# Crystals of space group C2: formation energy, density of states near the Fermi level, band gap and volume per atom

The table lists the formation energy, density of states near the Fermi level, band gap and volume per atom of 10 crystals of space group C2, which we calculate with HSE06 in the unnamed plane-wave code.

```
crystal    formation energy (eV/atom)  DOS within 0.2 eV of the Fermi level (states/eV per atom)  band gap (eV)  volume per atom (Å³)
CoPd5C2                         0.221                                                        0.3           0.00                  12.4
NiPd5C2                         0.103                                                        0.3           0.00                  12.5
NiCu4Sn                        -0.021                                                        0.3           0.00                  13.2
AuPd5C2                         0.197                                                        0.2           0.00                  13.4
TiTaSi3Ge                      -0.495                                                        0.2           0.00                  14.6
TiNbSi3Ge                      -0.546                                                        0.2           0.00                  14.6
Cu4AuSn                        -0.052                                                        0.2           0.00                  14.6
Cu4AgSn                         0.015                                                        0.2           0.00                  14.6
HfTiSi3Ge                      -0.483                                                        0.3           0.00                  15.4
ZrTiSi3Ge                      -0.518                                                        0.3           0.00                  15.6
```

The table places ZrTiSi3Ge at the top in volume per atom, with 15.6 Å³, and CoPd5C2 at the bottom, with 12.4 Å³. Crystals with a larger volume per atom mostly have a lower formation energy. HfTiSi3Ge and TiNbSi3Ge run against this tendency: HfTiSi3Ge has the larger volume per atom of the two (15.4 Å³ against 14.6 Å³), yet its formation energy, -0.483 eV/atom, is higher than that of TiNbSi3Ge, -0.546 eV/atom.